We calculated the band gaps of 20 crystals that contain indium with HSE06 in VASP 6.6.1, and the table summarizes the results. The crystal structures had been relaxed with LDA before these calculations. Unlike the other columns, the mean atomic mass follows from the chemical formula and needs no calculation.

| crystal | band gap (eV) | mean atomic mass (u) |
|---|---|---|
| InBi2N3 (P-3m1) | 0.0 | 95.80 |
| Ga3In2BSb6 (P3m1) | 0.0 | 98.35 |
| In2CS (R3m) | 0.5 | 68.43 |
| In2CS (P3m1) | 0.6 | 68.43 |
| AlGa3In2Sb6 (P3m1) | 0.6 | 99.70 |
| GaIn3As4 (P-43m) | 0.8 | 89.23 |
| In4As3P (I-42m) | 0.9 | 89.38 |
| In2AsP (P-4m2) | 1.2 | 83.88 |
| Ga2In4As3P3 (Cm) | 1.3 | 76.37 |
| InAlSb2 (F-43m) | 1.4 | 96.33 |
| YInN2 (P3m1) | 1.6 | 57.94 |
| InP (wurtzite) | 1.7 | 72.90 |
| Al3InSb4 (P-4m2) | 1.7 | 85.35 |
| YSc3InN5 (Cm) | 1.8 | 40.86 |
| InCdS2Cl (P2/m) | 1.8 | 65.36 |
| Sc2AlInN4 (Pmm2) | 2.4 | 35.97 |
| ScAlInN3 (P3m1) | 2.9 | 38.13 |
| Cs2In2Br3F3 (R3m) | 3.3 | 79.22 |
| ScGa2InO6 (P-6m2) | 3.6 | 39.52 |
| ScGa2InO6 (P-3m1) | 4.0 | 39.52 |

The 5 crystals that contain scandium have a mean band gap of 2.9 eV, compared with 1.2 eV for the others. Crystals with a higher mean atomic mass mostly have a smaller band gap, though this is a tendency and not a strict rule. Compare InAlSb2 with In2CS (R3m). Although InAlSb2 has the higher mean atomic mass (96.33 u versus 68.43 u), its band gap of 1.4 eV is larger than the 0.5 eV of In2CS (R3m).